Films with (111) faces: work function and density of states near the Fermi level

Calculations with PBEsol in GPAW were carried out for 10 films with (111) faces. The table gives the resulting work function and density of states near the Fermi level. Structural relaxation was carried out separately, with PBE, before the present calculations.

| crystal | crystal structure | film | work function (eV) | DOS within 0.2 eV of the Fermi level (states/eV per atom) |
|---|---|---|---|---|
| LiCd(111) | Fd-3m | 11.6 Å | 3.1 | 0.41 |
| Mg2Zr9Al(111) | – | 8 Å, Mg at the surface | 4.1 | 1.57 |
| Zr9AlCd2(111) | – | 8 Å, Cd at the surface | 4.1 | 1.45 |
| Pd(111) | fcc | 11.4 Å | 5.4 | 2.34 |
| Ag(111) | fcc | 12.0 Å | 4.6 | 0.29 |
| Ni3Sb2As4(111) | – | 10 Å, Sb at the surface | 4.5 | 0.65 |
| TeS3(111) | Im-3m | 8.0 Å | 5.7 | 0.70 |
| Ta4Au(111) | – | 10 Å, Au at the surface | 4.7 | 1.17 |
| Cu3Pt(111) | Cu3Au type | 8.6 Å | 5.0 | 0.36 |
| TiH2(111) | fluorite | 12.8 Å | 4.3 | 0.72 |

For these crystals, knowing the density of states near the Fermi level gives little indication of the work function.